**The bulk modulus, formation energy and density of crystals that contain nitrogen**

Calculations with PET-OMAD-S, carried out in UPET 0.3.1, give the bulk modulus, formation energy and density of the 18 crystals that contain nitrogen listed below.

\begin{tabular}{lrrr}
\hline
crystal & bulk modulus (GPa) & formation energy (eV/atom) & density (g/cm³) \\
\hline
ScAl2InN4 (R-3m) & 214.4 & -1.0796 & 5.569 \\
YSc2AlN4 (P1) & 172.9 & -1.7031 & 4.775 \\
Sc3In2N5 (C2/m) & 186.6 & -1.1585 & 6.160 \\
Ta3Nb3P2N4 (P1) & 255.9 & -0.9350 & 10.448 \\
Lu3ZrN4 (Pm-3m) & 215.7 & -1.7471 & 11.289 \\
Y2Al3In3N8 (Cmm2) & 144.9 & -0.8643 & 5.340 \\
Y4HfN5 (I4/m) & 199.6 & -1.9234 & 7.415 \\
ZrHf2MoN4 (P3m1) & 256.0 & -1.2837 & 10.955 \\
YAlGaN3 (C2/m) & 162.7 & -1.0027 & 5.740 \\
Al5As2PN2 (R3m) & 93.2 & -0.5105 & 3.382 \\
Hf5CN4 (R-3m) & 258.1 & -1.7859 & 13.814 \\
SiGePbN4 (I2\_12\_12\_1) & 144.8 & -0.0571 & 6.948 \\
Ga2AsN (P-4m2) & 103.9 & -0.1659 & 5.775 \\
HfTiWN3 (P3m1) & 288.8 & -1.2806 & 12.235 \\
Al3Ga3AsN5 (Cm) & 148.8 & -0.7218 & 4.811 \\
Ga4In3N7 (R3m) & 152.2 & -0.2800 & 6.519 \\
Zr6CN5 (C2/m) & 234.3 & -1.8294 & 7.293 \\
Si2PbN4 (P2\_1/m) & 169.5 & -0.3594 & 5.843 \\
\hline
\end{tabular}

- A tendency can be seen for the density to be higher in crystals whose bulk modulus is higher.
- An exception to the tendency is found in ScAl2InN4 and SiGePbN4, where the bulk modulus is higher for ScAl2InN4 (214.4 GPa versus 144.8 GPa) while the density of ScAl2InN4 is lower (5.569 g/cm³ versus 6.948 g/cm³).
- A mean density of 11.105 g/cm³ is found for the 4 crystals that contain hafnium, compared with 6.421 g/cm³ for the others.

It should be kept in mind that such calculations say nothing about whether every one of these crystals can be made. Some exist only on paper.